# Crystals that contain barium and their minimum direct gaps

Calculated values of minimum direct gaps are reported here for 11 crystals that contain barium. They were obtained with PySCF 2.15.1 at the B3LYP level. The structures employed here were taken from earlier relaxations performed with PBEsol. The mean atomic mass is fixed by the chemical formula and is therefore not a result of the calculations.

```
crystal                    mean atomic mass (u)  minimum direct gap (eV)
BaSe (rock salt)                         108.15                      3.5
Ba3PbS4 (Pm-3m)                           93.43                      2.8
BaS (rock salt)                           84.70                      3.8
BaHfS3 (P4mm)                             82.40                      2.4
BaHfS3 (cubic perovskite)                 82.40                      2.4
Ba3SnS4 (Pm-3m)                           82.37                      2.1
K3BaSe2I (P4/mmm)                         77.07                      2.0
Ba3GeS4 (Pm-3m)                           76.61                      2.4
K3BaSe2Br (P4/mmm)                        70.35                      2.1
K3BaSe2Cl (P4/mmm)                        64.00                      2.1
BaAlGeH (P3m1)                            59.49                      2.3
```

As a rule, though not in every case, the minimum direct gap is larger for crystals whose mean atomic mass is higher. A comparison of K3BaSe2I and BaAlGeH runs against this tendency. K3BaSe2I has the higher mean atomic mass of the two (77.07 u against 59.49 u), while its minimum direct gap (2.0 eV) is smaller than that of BaAlGeH (2.3 eV).